# Results for films with (110) faces: ionisation energy and minimum direct gap

Calculations with HSE06@PBE in GPAW yield the ionisation energy and minimum direct gap of 14 films with (110) faces, which the table collects. Before these calculations, the structures were relaxed with PBEsol.

| crystal | crystal structure | film | ionisation energy (eV) | minimum direct gap (eV) |
|---|---|---|---|---|
| BPC2(110) | P222_1 | 8.6 Å | 5.290 | 0.9 |
| Si3GeC2(110) | C222_1 | 13.6 Å | 5.029 | 1.2 |
| Ga2AsP(110) | I-42d | 9.8 Å | 5.498 | 1.9 |
| GaSb(110) | zinc blende | 4.3 Å | 5.105 | 1.9 |
| AlAs(110) | zinc blende | 10.0 Å | 5.739 | 1.9 |
| BP(110) | zinc blende | 8.0 Å | 6.115 | 2.0 |
| GeSe2(110) | I-42d | 14.3 Å | 6.718 | 2.3 |
| Si(110) | C2/m | 10.2 Å, H-capped | 5.228 | 2.4 |
| Ga3AsP2(110) | Cmc2_1 | 11.4 Å | 5.650 | 2.4 |
| MgCdTe2(110) | I-42d | 6.9 Å | 5.922 | 2.7 |
| ZnSe(110) | zinc blende | 11.9 Å | 6.344 | 2.7 |
| BeSe(110) | zinc blende | 5.4 Å | 6.621 | 3.2 |
| Li2GeO3(110) | Cmc2_1 | 14.3 Å | 7.372 | 5.3 |
| KF(110) | rock salt | 5.6 Å | 7.257 | 6.4 |

No crystal here exceeds KF(110) in minimum direct gap, and none falls below BPC2(110). Crystals with a higher ionisation energy tend to have a larger minimum direct gap as well, though not without exception. The tendency does not hold for AlAs(110) and Si(110). Although AlAs(110) has a higher ionisation energy (5.739 eV, compared with 5.228 eV), its minimum direct gap is smaller: 1.9 eV against 2.4 eV.